# Computed substitution energy, density of states near the Fermi level and distance to the site's neighbours of point defects in crystals that contain indium

The table lists substitution energy, density of states near the Fermi level and distance to the site's neighbours for 9 point defects in crystals that contain indium. All values were calculated with r2SCAN in the unnamed code.

| crystal | crystal structure | defect | substitution energy (eV) | DOS within 0.4 eV of the Fermi level (states/eV per atom) | mean distance to neighbours (Å) |
|---|---|---|---|---|---|
| Sr2InPd2 | C2/c | Hg-doped, cell of 30 atoms | 0.331 | 0.43 | 2.851 |
| In2Au | antifluorite | Ag-doped, cell of 24 atoms | 0.788 | 0.32 | 2.851 |
| BaIn9Ir2 | P6/mmm | Co-doped, cell of 24 atoms | 1.089 | 0.23 | 2.741 |
| GaIn3GeTe5 | Imm2 | P-doped, cell of 30 atoms | 0.596 | 0.36 | 2.700 |
| InRh | CsCl type | Ga-doped, cell of 32 atoms | -0.121 | 0.48 | 2.690 |
| ZrTiInN | P-6m2 | Cd-doped, cell of 32 atoms | 0.314 | 0.45 | 3.086 |
| Al2InBSb4 | R3m | Si-doped, cell of 32 atoms | -1.214 | 0.09 | 2.753 |
| Ti2InN | P6_3/mmc | B-doped, cell of 32 atoms | 2.259 | 0.50 | 2.149 |
| InPd3 | I4/mmm | Cd-doped, cell of 32 atoms | 0.760 | 0.52 | 2.836 |

For the density of states near the Fermi level, Si-doped Al2InBSb4 marks the low end of the table and Cd-doped InPd3 the high end. Between the density of states near the Fermi level and the substitution energy, this table shows no clear connection.

We consider neutral defects only. Each energy assumes that atoms are exchanged with the pure elements.